Formation energy, density and volume per atom of crystals of space group Amm2 that contain arsenic

Listed below are 9 crystals of space group Amm2 that contain arsenic with their formation energy, density and volume per atom, as computed with PBEsol in GPAW. The mean atomic mass is determined by the formula and requires no calculation.

| crystal | formation energy (eV/atom) | density (g/cm³) | mean atomic mass (u) | volume per atom (Å³) |
|---|---|---|---|---|
| ZnCu5BiAsP2 | 0.136 | 7.679 | 72.9 | 15.8 |
| Ga3InSb3As | -0.106 | 5.550 | 95.5 | 28.6 |
| Ga2In2Sb3As | -0.109 | 5.630 | 101.2 | 29.8 |
| AlGa3Sb2As2 | -0.203 | 5.069 | 78.7 | 25.8 |
| Ga4In4SbAs7 | -0.210 | 5.489 | 86.5 | 26.2 |
| Ga4SbAs3 | -0.239 | 5.318 | 78.2 | 24.4 |
| Al3InAs4 | -0.361 | 4.261 | 61.9 | 24.1 |
| GaAl3As4 | -0.398 | 4.067 | 56.3 | 23.0 |
| V2AsP | -0.705 | 6.217 | 51.9 | 13.9 |

The volume per atom ranges from 13.9 Å³ for V2AsP to 29.8 Å³ for Ga2In2Sb3As. The table shows a tendency for the mean atomic mass to rise with the volume per atom. Al3InAs4 departs from this tendency: its volume per atom is larger than that of ZnCu5BiAsP2 (24.1 Å³ against 15.8 Å³), yet its mean atomic mass is lower (61.9 u against 72.9 u). Averaged over the 6 crystals that contain gallium, the volume per atom is 26.3 Å³. Over the other crystals it is 17.9 Å³.